**Calculated formation energy and mean nearest-neighbour distance for crystals of space group C2/c**

r2SCAN calculations in VASP 6.6.1 supply the formation energy and mean nearest-neighbour distance for the 16 crystals of space group C2/c of this table.

| crystal | formation energy (eV/atom) | mean nearest-neighbour distance (Å) |
|---|---|---|
| TaW2Mo | -0.077 | 2.762 |
| ZrTa2C3 | -0.866 | 2.244 |
| Ag2Au | -0.067 | 2.903 |
| Cd2P3I | -0.362 | 2.470 |
| ScTaO4 | -3.458 | 1.944 |
| LaYSi2O7 | -3.500 | 1.752 |
| KSbS2 | -0.875 | 2.637 |
| Li2PbO2 | -1.606 | 1.909 |
| NaMgAlO3 | -2.570 | 1.878 |
| Mg3Al2N4 | -1.200 | 1.970 |
| Zr2HfO | -1.536 | 2.252 |
| K2Bi4S7 | -0.698 | 2.654 |
| PdP2 | -0.504 | 2.254 |
| SbO2 | -1.575 | 1.997 |
| Y2Ge2O7 | -2.879 | 1.841 |
| MgVF5 | -3.500 | 1.920 |

- The mean nearest-neighbour distance and the formation energy mostly rise together across the table.
- MgVF5 runs against this: its mean nearest-neighbour distance is larger than that of Y2Ge2O7 (1.920 Å against 1.841 Å), yet its formation energy is lower (-3.500 eV/atom against -2.879 eV/atom).
- For the 7 crystals that contain oxygen, the mean formation energy comes to -2.446 eV/atom. For the others it comes to -0.905 eV/atom.